# Computed change in volume per atom and distance to the site's neighbours of point defects in crystals that contain oxygen

For 11 point defects in crystals that contain oxygen, we calculated the change in volume per atom and distance to the site's neighbours with SevenNet-0, using SevenNet 0.13.0. The results are given below.

```
crystal    crystal structure                      defect  change in volume (%)  mean distance to neighbours (Å)
ZnO                rock salt  Ag-doped, cell of 32 atoms                   1.5                             2.31
Nb4O5               P4_2/nmc                       10% N                   0.3                             2.13
SrZrO3                  Pnma                     8.33% F                   1.7                             2.30
Mg2SiO4                P-3m1                     6.25% N                   1.3                             1.74
BPO4                     I-4  Ge-doped, cell of 30 atoms                   3.6                             1.75
AlInO3                  Imma                     8.33% N                   1.1                             2.08
AlGa2InO6                 R3  Ge-doped, cell of 40 atoms                  -1.5                             2.00
Ta2O5                   C2/c  Ir-doped, cell of 28 atoms                  -0.7                             1.99
KPd2O3                  R-3m  Sr-doped, cell of 48 atoms                  -1.4                             2.60
ScTaSi2O8              I-4m2                    16.7% Al                   1.3                             1.75
PtO                 P4_2/mmc  Au-doped, cell of 32 atoms                   0.8                             2.24
```

The distance to the site's neighbours and the change in volume per atom show no clear relation in this set. The change in volume per atom is largest for Ge-doped BPO4 (3.6 %) and smallest for Ge-doped AlGa2InO6 (-1.5 %).